**Calculated band gap and effective electron mass of crystals of three elements**

Calculations with RPBE in GPAW supply the band gap and effective electron mass of 12 crystals of three elements, and these values make up the table below.

| crystal | structure | band gap (eV) | electron mass (mₑ) |
|---|---|---|---|
| LiZnAs | half-Heusler | 0.5 | 0.040 |
| MgZn3Te4 | P-43m | 1.3 | 0.105 |
| YInN2 | P3m1 | 0.6 | 0.128 |
| AlInP2 | P-4m2 | 1.5 | 0.142 |
| CdZnS2 | P-4m2 | 1.4 | 0.150 |
| Mg3ZnTe4 | P-43m | 1.9 | 0.167 |
| TiGeO3 | cubic perovskite | 2.0 | 0.291 |
| ZnBeS2 | P-4m2 | 3.2 | 0.299 |
| Al2AsP | R3m | 1.5 | 0.335 |
| RbCdF3 | cubic perovskite | 3.2 | 0.446 |
| YTlS2 | R-3m | 1.6 | 1.059 |
| ZrHf3O8 | P-4m2 | 4.3 | 1.085 |

The effective electron mass is largest for ZrHf3O8, which reaches 1.085 mₑ, and smallest for LiZnAs, which has 0.040 mₑ. On the whole, crystals with a larger band gap also have a larger effective electron mass. Consider, as a counterexample, ZnBeS2 and YTlS2. The band gap is 3.2 eV for ZnBeS2 and 1.6 eV for YTlS2, whereas the effective electron mass is 0.299 mₑ and 1.059 mₑ, so the effective electron mass of ZnBeS2 is smaller despite its larger band gap. If we separate the 5 crystals that contain zinc from the rest, we find a mean effective electron mass of 0.152 mₑ for them and of 0.498 mₑ for the others.